**Calculated band gap, effective electron mass and volume per atom of crystals that contain sulfur**

The table lists the calculated band gap, effective electron mass and volume per atom of 11 crystals that contain sulfur. All values were obtained with rev-vdW-DF2 in VASP.

\begin{tabular}{lrrr}
\hline
crystal & band gap (eV) & electron mass (mₑ) & volume per atom (Å³) \\
\hline
SnS (Cmce) & 0.651 & 0.290 & 25.2 \\
SrS (rock salt) & 2.388 & 0.410 & 27.2 \\
Ca3SiS (P3m1) & 0.755 & 0.437 & 27.4 \\
Al2SeS (R3m) & 1.277 & 0.464 & 23.4 \\
PtSnSe2S2 (Pm) & 0.377 & 0.487 & 22.0 \\
Sb6Te3Se4S2 (P-1) & 0.394 & 0.132 & 28.3 \\
GeBi3SbS7 (P3m1) & 0.523 & 0.225 & 24.7 \\
Ga2SeS (C2/m) & 0.938 & 0.136 & 23.4 \\
Ge4SnTe2S3 (R3m) & 0.327 & 0.337 & 24.1 \\
BiSb5Te3Se4S2 (P1) & 0.405 & 0.133 & 28.7 \\
TiSnS4 (P-3m1) & 0.328 & 0.677 & 21.0 \\
\hline
\end{tabular}

The volumes per atom and effective electron masses in the table are broadly anticorrelated: crystals with a larger volume per atom mostly show a smaller effective electron mass. This trend is not followed by Ca3SiS and Ga2SeS. For Ca3SiS, the volume per atom is 27.4 Å³ and the effective electron mass is 0.437 mₑ, while for Ga2SeS they are 23.4 Å³ and 0.136 mₑ. Thus the volume per atom of Ca3SiS is larger, but its effective electron mass is larger. Of the crystals listed, TiSnS4 has the largest effective electron mass (0.677 mₑ) and Sb6Te3Se4S2 the smallest effective electron mass (0.132 mₑ).